# Mean nearest-neighbour distance, layer spacing and interlayer binding energy of sheets that contain tellurium, calculated

Calculated values of mean nearest-neighbour distance, layer spacing and interlayer binding energy follow for 8 sheets that contain tellurium. Method: rVV10. Program: unnamed code.

| crystal | form | mean nearest-neighbour distance (Å) | layer spacing (Å) | binding energy of the two layers (J/m²) |
|---|---|---|---|---|
| SnSb2Te4 | parallel, Te over Te | 3.1126 | 15.12 | 0.2494 |
| GeBi2Te3Se | turned 180°, Se over Bi | 3.0185 | 14.21 | 0.3981 |
| GaGeSbTe4 | turned 180°, Te over Ga | 2.9096 | 14.16 | 0.4383 |
| SnBiSbTe4 | parallel, Te over a deeper Te | 3.1368 | 14.11 | 0.4200 |
| BiSbTeSe2 | parallel, Se over Se | 2.9544 | 10.86 | 0.2383 |
| GePbTeSe2 | parallel, Se over Te | 2.8322 | 9.99 | 0.5756 |
| As2Te2S | parallel, Te over S | 2.8179 | 9.72 | 0.4208 |
| WTeSe | turned 180°, Se over W | 2.6453 | 6.87 | 0.4497 |

SnSb2Te4 has the largest layer spacing in the table, at 15.12 Å. WTeSe has the smallest, at 6.87 Å. Crystals with a larger mean nearest-neighbour distance mostly have a larger layer spacing as well. An exception: SnBiSbTe4 has a larger mean nearest-neighbour distance than GeBi2Te3Se (3.1368 Å, 3.0185 Å), but a smaller layer spacing (14.11 Å, 14.21 Å). Grouped by whether they contain antimony: mean layer spacing is 13.56 Å for the 4 that do and 10.20 Å for those that do not.